### Crystals of space group C2 that contain oxygen: band gaps

The values in the table are computed ones: the band gaps of 14 crystals of space group C2 that contain oxygen, from PBE runs in GPAW. The mean atomic mass is included for reference and is simply worked out from the formula of each crystal.

```
crystal,mean atomic mass (u),band gap (eV)
NaInH2O2,28.64,0.00
Ti3Si3S2O2,32.40,0.00
Nb5O12,38.62,0.00
Ti3Ge3S2O2,45.76,0.00
Au2BiAsO8,67.15,1.12
Ti3Se2O4,40.62,1.40
Li2HfMoO6,38.43,2.46
SiGeSn2O8,38.84,2.65
ZrHf2Ti4SnO16,42.27,2.82
Ge2CO6,28.14,3.36
Ti3GeO8,28.69,3.48
Na4ZrCO6,24.27,3.50
Lu2TaNbO8,62.65,3.62
Hf2GeO6,58.40,4.36
```

We looked for a trend between the band gap and the mean atomic mass here and found none worth stating. The 3 crystals that contain hafnium have a mean band gap of 3.21 eV, the others one of 1.74 eV. Calculations of this kind do not tell us whether all of these crystals can actually be made. Some of them exist only on paper.